Computed c-axis product of resistivity and mean free path, bulk modulus, volume per atom and shear modulus of crystals that contain arsenic

The values of c-axis product of resistivity and mean free path, bulk modulus, volume per atom and shear modulus in the table come from PBE calculations in VASP on 7 crystals that contain arsenic.

| crystal | structure | c-axis product of resistivity and mean free path (×10⁻¹⁶ Ω m²) | bulk modulus (GPa) | volume per atom (Å³) | shear modulus (GPa) |
|---|---|---|---|---|---|
| NbAs | NiAs type | 24.7 | 158.1 | 17.7 | 92 |
| TiAs | NiAs type | 9.3 | 115.9 | 17.8 | 64 |
| YAs | rock salt | 66.3 | 77.1 | 24.7 | 51 |
| Al2AsP | R-3m | 16.6 | 91.3 | 17.5 | 48 |
| Al3AsN2 | P3m1 | 26.3 | 113.9 | 13.9 | 47 |
| TaAs | P-62m | 29.4 | 136.8 | 20.3 | 41 |
| SnAs | rock salt | 9.7 | 64.0 | 24.5 | 34 |

The volume per atom does not follow the c-axis product of resistivity and mean free path in any clear way here. At 66.3 ×10⁻¹⁶ Ω m², the c-axis product of resistivity and mean free path of YAs exceeds that of every other crystal here, and at 9.3 ×10⁻¹⁶ Ω m², the c-axis product of resistivity and mean free path of TiAs falls below all the rest.